We report calculated band gap and effective electron mass for 9 crystals of four elements. Calculations used PBEsol in GPAW. Geometries were taken from a preceding r2SCAN relaxation. Mean atomic masses are derived from the formulae and do not result from the calculations. Measured band gaps are usually larger than those obtained with PBEsol.

| crystal | band gap (eV) | mean atomic mass (u) | electron mass (mₑ) |
|---|---|---|---|
| TaAu3Te2S2 (Cmm2) | 0.633 | 136.4 | 0.24 |
| ZnGaInTe4 (I-4) | 0.939 | 108.6 | 0.09 |
| Al2GaInSb4 (P1) | 0.343 | 90.7 | 0.04 |
| Zn3CdHg2S6 (Cm) | 0.597 | 75.2 | 0.09 |
| Ta3NbN4O4 (Cm) | 1.970 | 63.0 | 1.50 |
| Cd2SiSnP4 (I-4) | 1.094 | 61.9 | 0.10 |
| ZnGeAsP (P-4) | 0.764 | 61.0 | 0.06 |
| Mg5Zn3Se4S4 (Cm) | 1.784 | 47.6 | 0.18 |
| Na3AgGe2S6 (P1) | 1.426 | 42.9 | 0.32 |

A larger effective electron mass is mostly accompanied by a larger band gap. Compared with ZnGaInTe4, TaAu3Te2S2 has a larger effective electron mass (0.24 mₑ against 0.09 mₑ), while its band gap is smaller (0.633 eV against 0.939 eV). The band gap ranges from 0.343 eV for Al2GaInSb4 to 1.970 eV for Ta3NbN4O4.